# Calculated density of states near the Fermi level, surface energy and work function of films that contain hafnium

Here the density of states near the Fermi level, surface energy and work function of 10 films that contain hafnium are shown. Each value was calculated in the unnamed plane-wave code, with r2SCAN as the method.

\begin{tabular}{lrrrrr}
\hline
crystal & crystal structure & film & DOS within 0.2 eV of the Fermi level (states/eV per atom) & surface energy (J/m²) & work function (eV) \\
\hline
Hf2TaSi2(100) & P4/mbm & 16.9 Å & 0.55 & 2.80 & 3.976 \\
Hf2TiCN2(010) & Imm2 & 9.0 Å & 0.25 & 1.62 & 2.617 \\
HfVN2(001) & Pmmn & 5.1 Å & 0.73 & 2.54 & 3.782 \\
HfWN2(11-20) & P-6m2 & 7.3 Å & 0.54 & 2.67 & 4.343 \\
Hf2CuPt(110) & P4/mmm & 9.4 Å & 0.87 & 1.73 & 4.087 \\
HfMoN2(11-20) & P-6m2 & 7.4 Å & 0.65 & 1.66 & 3.965 \\
ZrHf2TiN4(010) & C2/m & 7.9 Å & 0.50 & 2.86 & 3.355 \\
HfTiSi2Ge2(110) & F222 & 4.3 Å & 0.45 & 1.28 & 4.117 \\
ScHfCu2(110) & P4/mmm & 11.3 Å & 1.01 & 1.65 & 3.819 \\
HfB2(10-11) & P6/mmm & 19.2 Å & 0.15 & 3.05 & 4.289 \\
\hline
\end{tabular}

Of all crystals in the table, HfB2(10-11) has the highest surface energy, 3.05 J/m², while HfTiSi2Ge2(110) has the lowest surface energy, 1.28 J/m². From these values, no clear connection between work function and surface energy can be drawn. Clearly different values of surface energy are obtained for HfVN2(001) (2.54 J/m²) and ScHfCu2(110) (1.65 J/m²), even though their work function is nearly the same (3.782 eV and 3.819 eV).